### Crystals of three elements: electronic permittivity and volume per atom

The table below gives the electronic permittivity and volume per atom of 9 crystals of three elements, calculated with PBEsol in Quantum ESPRESSO 7.5.

```
crystal	structure	electronic relative permittivity	volume per atom (Å³)
AlGa2N3	Cmc2_1	5.353	11.078
NaLiH2	P4/mmm	3.648	11.127
CsAgO	Cmcm	3.813	29.044
Na3LiTe2	Pn-3m	4.517	29.783
LaH2F	P6/mmm	3.988	17.160
LiNbF6	R-3	2.121	15.053
HfNF	half-Heusler	5.937	11.197
Li2AgCl3	Immm	3.748	17.952
HfTiO4	P321	2.766	25.967
```

Across these entries, the electronic permittivity and the volume per atom vary without an evident pattern between them. The volume per atom ranges from 11.078 Å³ for AlGa2N3 to 29.783 Å³ for Na3LiTe2. The electronic permittivity of CsAgO, 3.813, is close to the 3.748 of Li2AgCl3. Their values of the volume per atom are well apart, 29.044 Å³ and 17.952 Å³.